**Point defects in crystals that contain zinc: maximum gap near the Fermi level and maximum atomic spin moment**

I ran HSE03 calculations in the unnamed code for 8 point defects in crystals that contain zinc. The table gives their maximum gap near the Fermi level and maximum atomic spin moment. Before these calculations, the structures were relaxed with PBE.

```
crystal     crystal structure                                             defect  max. gap near the Fermi level (eV)  max. spin moment of an atom (μB)
Mg2ZnO3                  Immm                                           16.7% As                                0.60                             0.347
BaCa3Zn2N4               Amm2                          C-doped, cell of 30 atoms                                0.64                             0.195
ZnAlInO4                  R3m                       Al vacancy, cell of 48 atoms                                2.31                             0.539
ZnAl6SiN8                  Pm          N vacancy (site 6 of 6), cell of 31 atoms                                2.36                             0.080
Mg4Zn3O7                 C2/m                          N-doped, cell of 42 atoms                                2.38                             0.461
ZnSiO3                   C2/m                       Si vacancy, cell of 29 atoms                                2.52                             0.652
KZnF3        cubic perovskite                         Cu-doped, cell of 40 atoms                                3.33                             0.775
Sc2ZnGeO6                  R3  Zn-on-Sc antisite (site 1 of 2), cell of 40 atoms                                4.20                             0.166
```

Sorting by maximum gap near the Fermi level doesn't bring the maximum atomic spin moment into any clear order. Similar maximum gap near the Fermi level doesn't mean similar maximum atomic spin moment here. The N vacancy in ZnAl6SiN8 and N-doped Mg4Zn3O7 have 2.36 eV and 2.38 eV for the first, and 0.080 μB and 0.461 μB for the second. The maximum gap near the Fermi level of the Zn-on-Sc antisite in Sc2ZnGeO6 is the largest here, 4.20 eV. The maximum gap near the Fermi level of Mg2ZnO3 with 16.7% As is the smallest, 0.60 eV.